In the table below are the mean nearest-neighbour distance, surface energy and work function of 8 films that contain nickel. These values were not taken from elsewhere but calculated by us with PBE in Quantum ESPRESSO.

| crystal | crystal structure | film | mean nearest-neighbour distance (Å) | surface energy (J/m²) | work function (eV) |
|---|---|---|---|---|---|
| NiPdB(100) | Pmn2_1 | 6.1 Å | 1.98 | 2.0 | 4.9 |
| NiPdSi(110) | half-Heusler | 9.8 Å | 2.36 | 1.3 | 4.9 |
| Fe2NiRu(110) | P4/mmm | 8.4 Å | 2.46 | 2.0 | 4.8 |
| CoNiSiGe(010) | Pmn2_1 | 10.6 Å | 2.32 | 2.0 | 4.7 |
| NiAs(11-20) | NiAs type | 3.6 Å | 2.34 | 0.5 | 4.6 |
| TiNiSiGe(100) | Pmn2_1 | 3.9 Å | 2.43 | 1.2 | 4.5 |
| Mn2NiAg(110) | P4/mmm | 8.1 Å | 2.55 | 1.3 | 4.3 |
| BaNi2As2(110) | C2/m | 11.8 Å | 2.50 | 0.6 | 4.1 |

As the mean nearest-neighbour distance becomes larger, the work function generally becomes smaller, though a few crystals may depart from this pattern. This tendency does not hold everywhere. NiPdSi(110) has a larger mean nearest-neighbour distance than CoNiSiGe(010) (2.36 Å against 2.32 Å), yet its work function of 4.9 eV is larger than the 4.7 eV of CoNiSiGe(010).